Here you will find 14 point defects in crystals that contain gold with their distance to the site's neighbours and change in volume per atom, each value calculated using EAM as implemented in LAMMPS 22 Jul 2025.

```
crystal,crystal structure,defect,mean distance to neighbours (Å),change in volume (%)
Au4Pt,R-3m,"Pb-doped, cell of 35 atoms",3.0149,2.77
AgAu3,Cu3Au type,"Pb-doped, cell of 32 atoms",2.9988,2.40
AgAu2Pd,P2/m,12.5% Mg,2.8989,1.32
Au,fcc,"Ag-doped, cell of 27 atoms",2.8940,-0.14
CuAu3,P4/mmm,"Pd-doped, +1.5% biaxial strain in the (001) plane, cell of 32 atoms",2.8140,-0.42
Au3Pt5,I4/mmm,"Ag-doped, cell of 32 atoms",2.8119,-0.35
CuAu7,Fm-3m,14.3% Ni,2.8076,-4.44
Au3Pt4,R-3m,6.25% Pd,2.8000,-0.26
AuPt,R-3m,"Ni-doped, cell of 32 atoms",2.7876,-0.84
CuAu2,P-3m1,"Ni-doped, cell of 27 atoms",2.7558,-0.13
NiAgAuPd,Cm,11.1% Cu,2.7444,-0.41
AuPt3,Cu3Au type,"Fe-doped, cell of 32 atoms",2.7344,-1.31
Cu3Au,Cu3Au type,"Ni-doped, cell of 32 atoms",2.5957,-1.53
Ni7Au,Fm-3m,"Co-doped, cell of 32 atoms",2.4910,-1.55
```

By and large, the change in volume per atom and the distance to the site's neighbours rise together here: where the change in volume per atom is larger, the distance to the site's neighbours is usually larger too. There are exceptions, Ni-doped CuAu2 among them. Its change in volume per atom (-0.13 %) is larger than that of Pd-doped CuAu3 (-0.42 %), while its distance to the site's neighbours (2.7558 Å) is smaller than that of Pd-doped CuAu3 (2.8140 Å).

There is also an exception in NiAgAuPd with 11.1% Cu relative to CuAu7 with 14.3% Ni. Its change in volume per atom of -0.41 % is larger than the -4.44 % of CuAu7 with 14.3% Ni, but its distance to the site's neighbours of 2.7444 Å is smaller than CuAu7 with 14.3% Ni's 2.8076 Å. Averaged over the 3 crystals that contain silver, the change in volume per atom is 1.10 %, compared with -0.75 % for the rest. Of all entries, Pb-doped Au4Pt has the largest change in volume per atom (2.77 %) and CuAu7 with 14.3% Ni has the smallest change in volume per atom (-4.44 %).